Here are formation energy and volume per atom for 10 crystals of space group R-3m. The calculations used PBE and were carried out in Quantum ESPRESSO 7.5. The mean atomic mass follows directly from the formula of each crystal.

| crystal | formation energy (eV/atom) | volume per atom (Å³) | mean atomic mass (u) |
|---|---|---|---|
| ZrV3C4 | −0.5315 | 9.932 | 36.5 |
| In2TeS | −0.3225 | 26.830 | 97.3 |
| ZrTiN2 | −1.7089 | 10.893 | 41.8 |
| CoPdO2 | −0.8390 | 10.587 | 49.3 |
| Rb2O | −0.9144 | 34.360 | 62.3 |
| ZnSnO2 | −0.9314 | 13.222 | 54.0 |
| Mg3ZnSi4N8 | −0.7510 | 8.659 | 22.7 |
| Ag2Au5 | −0.0308 | 17.881 | 171.5 |
| Ti4WC5 | −0.7372 | 10.215 | 43.5 |
| Ta3Al4C6 | −0.3243 | 11.325 | 55.6 |

Crystals with a higher mean atomic mass mostly have a larger volume per atom as well. Ag2Au5 and Rb2O are one exception to this. The mean atomic mass of Ag2Au5 is higher (171.5 u against 62.3 u). Its volume per atom is smaller (17.881 Å³ against 34.360 Å³). The volume per atom ranges from 8.659 Å³ for Mg3ZnSi4N8 to 34.360 Å³ for Rb2O.